# Computed shear modulus, mean nearest-neighbour distance and elastic constant C13 across crystals that contain silver

Here are shear modulus, mean nearest-neighbour distance and elastic constant C13 for 12 crystals that contain silver. Every value was calculated with PBE, using SIESTA 5.4.2.

\begin{tabular}{lrrrr}
\hline
crystal & structure & shear modulus (GPa) & mean nearest-neighbour distance (Å) & C13 (GPa) \\
\hline
Li2Ag & R3m & 10.94 & 2.793 & 14.32 \\
Ca4Li2CdAg & R-3m & 14.11 & 3.270 & 14.95 \\
CuAgBr2 & R3m & 4.79 & 2.520 & 29.62 \\
LiAgO & P4/mmm & 34.10 & 2.110 & 36.96 \\
AlAgTe2 & I-42d & 17.56 & 2.699 & 44.05 \\
AlAgSe2 & I-42d & 14.52 & 2.494 & 48.66 \\
LaAl3Ag2 & P6/mmm & 50.16 & 2.830 & 49.79 \\
AlAgS2 & I-42d & 12.80 & 2.361 & 55.99 \\
ScAgF4 & R-3m & 25.25 & 2.170 & 59.67 \\
InAgO2 & R-3m & 23.56 & 2.143 & 74.83 \\
FeAgAs & P4/nmm & 37.66 & 2.468 & 80.78 \\
ZnAgPt2 & P4/mmm & 57.97 & 2.786 & 157.45 \\
\hline
\end{tabular}

By and large, the elastic constant C13 is higher for crystals whose shear modulus is higher. An exception shows up with LiAgO, whose shear modulus of 34.10 GPa is higher than that of AlAgS2 (12.80 GPa). Its elastic constant C13, 36.96 GPa, is nonetheless lower than the 55.99 GPa of AlAgS2. Mean elastic constant C13: 22.08 GPa for the 3 crystals that contain lithium, 66.76 GPa for all the others. With only one element changing down its group, AlAgS2 55.99 GPa, AlAgSe2 48.66 GPa, AlAgTe2 44.05 GPa, the elastic constant C13 falls each time. The highest elastic constant C13 in the table belongs to ZnAgPt2 at 157.45 GPa, and the lowest to Li2Ag at 14.32 GPa.